### A table of surface energy and mean nearest-neighbour distance for films with (10-10) faces that contain nitrogen

Calculated values of surface energy and mean nearest-neighbour distance for 9 films with (10-10) faces that contain nitrogen are collected in the table. All calculations used PET-OMAD-S and were run in UPET.

```
crystal              crystal structure    film  surface energy (J/m²)  mean nearest-neighbour distance (Å)
Zr3HfNb2C3N3(10-10)               P31m  14.3 Å                    3.0                               2.1717
Ta2NbN3(10-10)                   P-62m   8.9 Å                    3.1                               2.1289
Sc2InN3(10-10)                   P-3m1  11.2 Å                    2.9                               2.1229
Hf2TiN3(10-10)                   P-3m1  10.8 Å                    2.9                               2.0987
TaMoN2(10-10)                    P-3m1   5.0 Å                    1.9                               2.0898
WN(10-10)                     wurtzite  10.0 Å                    1.3                               2.0073
TaNb3V2N6(10-10)                 P-62m   4.3 Å                    2.8                               2.0023
Al5GaN6(10-10)                    P31m   9.4 Å                    2.3                               1.8495
B6AsP2N3(10-10)                   P31m   8.7 Å                    0.0                               1.6368
```

Crystals with a higher surface energy tend to have a larger mean nearest-neighbour distance as well. TaNb3V2N6(10-10) is an exception: its surface energy is higher than that of TaMoN2(10-10) (2.8 J/m² against 1.9 J/m²), yet its mean nearest-neighbour distance is smaller (2.0023 Å against 2.0898 Å). A further exception is Al5GaN6(10-10), which has a higher surface energy than WN(10-10) (2.3 J/m² against 1.3 J/m²) but a smaller mean nearest-neighbour distance (1.8495 Å against 2.0073 Å).